# The mean nearest-neighbour distance and density of crystals that contain niobium

With r2SCAN+rVV10 in VASP 6.6.1, the mean nearest-neighbour distance and density were calculated for 16 crystals that contain niobium, and the table collects the results. The column of mean atomic mass is derived from the formula rather than calculated.

| crystal | structure | mean atomic mass (u) | mean nearest-neighbour distance (Å) | density (g/cm³) |
|---|---|---|---|---|
| NbW3 | Ama2 | 161 | 2.616 | 16.151 |
| NbAs | I4_1md | 84 | 2.619 | 7.971 |
| NbC | rock salt | 52 | 2.251 | 7.638 |
| Ta4Nb3C7 | R3m | 78 | 2.228 | 11.559 |
| Nb2Al3Ir | P6_3/mmc | 76 | 2.616 | 8.228 |
| Hf2TaNbN4 | Pmm2 | 86 | 2.222 | 12.888 |
| NbW3Te8 | Pmm2 | 139 | 2.734 | 8.816 |
| Ta2NbVC4 | Pmm2 | 69 | 2.176 | 10.768 |
| TaNbTeSe3 | P3m1 | 106 | 2.633 | 7.456 |
| TaNbN2 | Cm | 75 | 2.217 | 11.489 |
| NbSnS4 | P-6m2 | 57 | 2.543 | 4.440 |
| TaNbRu2 | P4/mmm | 119 | 2.707 | 12.513 |
| NbMo2Te4Se2 | P3m1 | 106 | 2.683 | 6.969 |
| NbO2 | R-3m | 42 | 2.067 | 6.010 |
| NbVBC | R3m | 42 | 2.156 | 6.587 |
| HfTaNb2C2 | P3m1 | 95 | 2.214 | 10.857 |

The mean nearest-neighbour distance ranges from 2.067 Å for NbO2 to 2.734 Å for NbW3Te8. The mean atomic mass and the mean nearest-neighbour distance tend to increase together across the table. The tendency does not hold for HfTaNb2C2 and NbSnS4: the mean atomic mass of HfTaNb2C2 is higher (95 u against 57 u), but its mean nearest-neighbour distance, 2.214 Å, is smaller than that of NbSnS4, 2.543 Å. Also contrary to the tendency, NbW3 has a higher mean atomic mass than NbMo2Te4Se2, 161 u compared with 106 u, while its mean nearest-neighbour distance, at 2.616 Å, is smaller than the 2.683 Å found for NbMo2Te4Se2. Whether every one of these crystals can be made is not settled by such calculations. Some exist only on paper.